# Results for crystals that contain sulfur: calculated densities

Listed below are the densities of 10 crystals that contain sulfur, as obtained from calculations at the SevenNet-0 level with SevenNet. The mean atomic mass given in the table is not a calculated quantity. It follows directly from the chemical formula.

| crystal | density (g/cm³) | mean atomic mass (u) |
|---|---|---|
| Nd2TeS2 (P-3m1) | 5.478 | 96 |
| Cd4TeSeS2 (P1) | 5.074 | 90 |
| Cd6TeSeS4 (P3m1) | 4.923 | 84 |
| Ba2ZrHfS6 (P4/mmm) | 4.786 | 74 |
| Zn2Cd2SeS3 (R3m) | 4.590 | 66 |
| BeCd3SeS3 (R3m) | 4.611 | 65 |
| ZrS (P4/nmm) | 5.551 | 62 |
| K5AuCS (R3m) | 2.238 | 55 |
| Cd2SeSO8 (Amm2) | 4.409 | 39 |
| Sc4S3O3 (P2/m) | 3.406 | 32 |

For most pairs of crystals in the table, the one with the higher density also has the higher mean atomic mass. ZrS and Cd6TeSeS4 go against this tendency. ZrS has the higher density of the two (5.551 g/cm³ against 4.923 g/cm³). Yet its mean atomic mass is lower: 62 u against 84 u. Of the two, Cd6TeSeS4 is less dense even though its atoms are heavier. The reason is the volume per atom, 28.37 Å³ for Cd6TeSeS4 and 18.44 Å³ for ZrS.